### Crystals of space group Pnma: calculated mean nearest-neighbour distance and density

For 11 crystals of space group Pnma, the mean nearest-neighbour distance and density were calculated with MACE-MPA-0. The program used was MACE 0.3.16. The table below shows the results. The mean atomic mass in the table is not a result of the calculations. It follows directly from the chemical formula.

| crystal | mean atomic mass (u) | mean nearest-neighbour distance (Å) | density (g/cm³) |
|---|---|---|---|
| CaF2 | 26.0 | 2.3413 | 3.34 |
| Sc2O3 | 27.6 | 2.1149 | 4.31 |
| LaTiO3 | 47.0 | 2.1141 | 6.23 |
| MgCuP | 39.6 | 2.4873 | 4.37 |
| SrSi | 57.9 | 2.8573 | 3.48 |
| CaSeO3 | 33.4 | 1.8670 | 3.69 |
| NaSbO3 | 38.5 | 2.0651 | 5.46 |
| CoRhAs | 78.9 | 2.3451 | 9.94 |
| ZrGeO3 | 42.4 | 2.0820 | 5.44 |
| CaH2 | 14.0 | 2.3041 | 1.94 |
| GeF2 | 36.9 | 1.9685 | 3.34 |

Of all crystals in the table, CoRhAs has the highest density and CaH2 the lowest. Crystals with a higher mean atomic mass mostly have a higher density as well. This is a tendency, not a strict rule. The tendency does not hold for SrSi and NaSbO3. For SrSi, the mean atomic mass is 57.9 u and the density is 3.48 g/cm³. For NaSbO3, they are 38.5 u and 5.46 g/cm³. So SrSi has the higher mean atomic mass but the lower density. SrSi is less dense than NaSbO3 even though its atoms are heavier. The reason is that its atoms take up more room: the volume per atom is 27.63 Å³ for SrSi and 11.72 Å³ for NaSbO3. Density is the mean atomic mass divided by the volume per atom, so the larger volume outweighs the heavier atoms. The tendency also fails for GeF2 and Sc2O3. GeF2 has the higher mean atomic mass of the two (36.9 u and 27.6 u), yet the density of GeF2, 3.34 g/cm³, is lower than the 4.31 g/cm³ of Sc2O3. A larger volume per atom accounts for the lower density of GeF2. Each atom of GeF2 occupies 18.34 Å³, while each atom of Sc2O3 occupies 10.62 Å³. Density is mean atomic mass over volume per atom, so GeF2 ends up less dense than Sc2O3 despite its heavier atoms. The mean density is 2.99 g/cm³ for the 3 crystals that contain calcium and 5.32 g/cm³ for the crystals that do not.